All of the numbers in the following table come from calculations with rVV10, run in the unnamed plane-wave code. They give the maximum atomic spin moment, density and formation energy of 9 crystals that contain iron.

```
crystal     structure  max. spin moment of an atom (μB)  density (g/cm³)  formation energy (eV/atom)
TiFeCl6            R3                               3.5             2.85                       −1.44
TiFeTe4          P2/m                               1.6             6.43                       −0.29
Cd2FeBr5Cl       P3m1                               3.5             4.85                       −0.99
FeClO            Pmmn                               3.1             3.70                       −1.09
TaFeTe2Se2      P-6m2                               1.9             7.59                       −0.36
FeNiH4O4         P2/m                               3.4             3.70                       −0.96
ZnFe2Pd        P4/mmm                               2.7             8.58                        0.19
TiFeI6             R3                               3.4             5.17                       −0.85
FeNiI4         P2_1/m                               3.4             5.59                       −0.43
```

If we sort the table by formation energy, ZnFe2Pd comes out on top with 0.19 eV/atom, and TiFeCl6 sits at the bottom with −1.44 eV/atom. As a rule of thumb for this table, a higher formation energy mostly comes with a higher density, even if not every pair of crystals follows it. An exception can be found in TiFeTe4 and TaFeTe2Se2. With −0.29 eV/atom, TiFeTe4 has a higher formation energy than TaFeTe2Se2 with −0.36 eV/atom, yet its density (6.43 g/cm³) is lower than the density of TaFeTe2Se2 (7.59 g/cm³). Averaged over the 3 crystals that contain chlorine, the formation energy is −1.17 eV/atom. For all the other crystals, the average is −0.45 eV/atom.